The table below lists the band gap and mean nearest-neighbour distance of 8 crystals that contain scandium, as calculated with PBE in the unnamed plane-wave code.

```
crystal                   band gap (eV)  mean nearest-neighbour distance (Å)
NaSc3HgSb2As2 (Cmm2)               0.17                                2.752
Lu3ScS4 (Pm-3m)                    0.00                                2.675
Y2ScInN4 (R-3m)                    0.86                                2.364
ScAlIn2N4 (Pmm2)                   0.83                                2.184
YScO3 (cubic perovskite)           2.39                                2.171
Sc3InO6 (R3)                       3.86                                2.082
LaSc2AlO6 (R3)                     4.21                                2.032
ScAl2BiO6 (R3)                     3.02                                1.971
```

A smaller mean nearest-neighbour distance was usually found in the crystals whose band gap was larger. Compared with Lu3ScS4, NaSc3HgSb2As2 had a larger band gap, 0.17 eV against 0.00 eV, and yet a larger mean nearest-neighbour distance, 2.752 Å against 2.675 Å, contrary to the tendency.

It is known that PBE tends to give band gaps below the measured values.